We calculated the mean nearest-neighbour distance and surface energy of 14 films that contain zinc with PET-MAD-S 1.6. The runs were done in UPET 0.3.1. The table shows the results.

| crystal | crystal structure | film | mean nearest-neighbour distance (Å) | surface energy (J/m²) |
|---|---|---|---|---|
| Zn4CdTe2S3(11-20) | R3m | 4.1 Å | 2.34 | 0.3 |
| ZnCl2(100) | Pna2_1 | 9.6 Å | 2.20 | 0.3 |
| TiZn(110) | CsCl type | 4.4 Å | 2.73 | 2.0 |
| Zn2PdPt(110) | Pmmm | 6.6 Å | 2.59 | 1.4 |
| Zn4CdS5(11-20) | R3m | 3.8 Å | 2.27 | 0.4 |
| Zn2CdTe2Se(11-20) | P3m1 | 8.5 Å | 2.55 | 0.3 |
| ZnHgF4(100) | Cmmm | 14.0 Å | 2.07 | 0.4 |
| BaZnAsF(100) | P4/nmm | 8.4 Å | 2.51 | 0.7 |
| ZnWO4(001) | P2/c | 7.5 Å | 1.83 | 1.2 |
| ZnGeO3(11-20) | R-3 | 7.6 Å | 1.87 | 1.3 |
| Zn3Ru(100) | I4/mmm | 9.3 Å | 2.57 | 1.8 |
| Mg2ZnO3(10-10) | P-3m1 | 7.8 Å | 1.95 | 2.9 |
| MgZn3O4(11-20) | P3m1 | 4.9 Å | 1.90 | 1.3 |
| ZnAlInO4(11-20) | R3m | 6.6 Å | 1.90 | 1.3 |

The mean nearest-neighbour distance varies without a clear pattern as the surface energy changes. The 3 crystals that contain cadmium have a mean surface energy of 0.3 J/m². The others have a mean of 1.3 J/m².